A comparison of longitudinal speed of sound, mean nearest-neighbour distance, shear modulus and band gap in crystals of space group C2

The table below lists the longitudinal speed of sound, mean nearest-neighbour distance, shear modulus and band gap of 13 crystals of space group C2. All values were calculated with PBEsol in the unnamed code.

```
crystal        longitudinal speed of sound (km/s)  mean nearest-neighbour distance (Å)  shear modulus (GPa)  band gap (eV)
TiSi2GeO8                                   3.925                                 1.65                22.94            4.5
Si2SnO6                                     4.070                                 1.66                22.23            3.3
SiGe2SnO8                                   3.246                                 1.72                19.40            2.9
LuInSi2O7                                   6.501                                 1.73                63.02            3.5
Ga4Cu2P2SeS3                                5.460                                 2.31                40.01            0.4
Li2Al2SeS3                                  5.398                                 2.32                20.18            3.2
BeCu2GeTe2Se2                               4.292                                 2.35                30.90            0.0
Ga2CuAgTe2S2                                4.100                                 2.40                23.09            0.3
La2TaNbS8                                   4.751                                 2.45                28.38            0.4
MgZnSi2Sb2As2                               4.631                                 2.47                28.11            0.4
In2Ag2SeS3                                  3.934                                 2.50                15.72            0.2
Li2Al2Te3Se                                 3.548                                 2.52                13.62            2.3
AuSnAs                                      3.058                                 2.54                23.18            0.0
```

The band gap and the mean nearest-neighbour distance tend to move in opposite directions, so a larger band gap usually comes with a smaller mean nearest-neighbour distance. Li2Al2Te3Se departs from this tendency: its band gap is larger than that of BeCu2GeTe2Se2 (2.3 eV against 0.0 eV), yet its mean nearest-neighbour distance is larger (2.52 Å against 2.35 Å). If the table is split, the 4 crystals that contain oxygen give a mean band gap of 3.5 eV, and the remaining crystals give 0.8 eV.

With PBEsol, the calculated band gaps tend to be smaller than the measured values.